A table of crystals of space group C2/m that contain nitrogen with their density and volume per atom

This table holds calculated density and volume per atom for 12 crystals of space group C2/m that contain nitrogen. The method was r2SCAN, run in the unnamed plane-wave code. Unlike the other values, the mean atomic mass is simply worked out from the formula.

| crystal | density (g/cm³) | mean atomic mass (u) | volume per atom (Å³) |
|---|---|---|---|
| ScAl3Ga2N6 | 5.27 | 29 | 9.2 |
| ScAlGa6N8 | 6.56 | 38 | 9.5 |
| YCN | 4.49 | 38 | 14.2 |
| Li2Pd2PtSN8 | 6.30 | 40 | 10.6 |
| TiNbN2 | 6.92 | 42 | 10.1 |
| TiMoN2 | 7.28 | 43 | 9.8 |
| ZrTi2Mo2N5 | 7.21 | 45 | 10.3 |
| Mg2TaN3 | 7.23 | 45 | 10.4 |
| TaZnCdN3 | 9.55 | 67 | 11.6 |
| ZrHf2TiN4 | 10.17 | 69 | 11.3 |
| Ba6NO3F2 | 5.88 | 77 | 21.7 |
| Hf2W5N7 | 15.35 | 98 | 10.6 |

Here density and mean atomic mass mostly rise together. A higher density usually comes with a higher mean atomic mass. TiMoN2 is an exception. Its density is higher than that of Ba6NO3F2 (7.28 g/cm³ against 5.88 g/cm³). Yet its mean atomic mass is lower: 43 u against 77 u. Ba6NO3F2 is the less dense crystal, though its atoms are heavier. That comes down to volume. Each atom occupies 21.7 Å³ in Ba6NO3F2 and 9.8 Å³ in TiMoN2. Mass divided by volume per atom gives the density. Hf2W5N7 has the highest density in the table, at 15.35 g/cm³. YCN has the lowest density, at 4.49 g/cm³.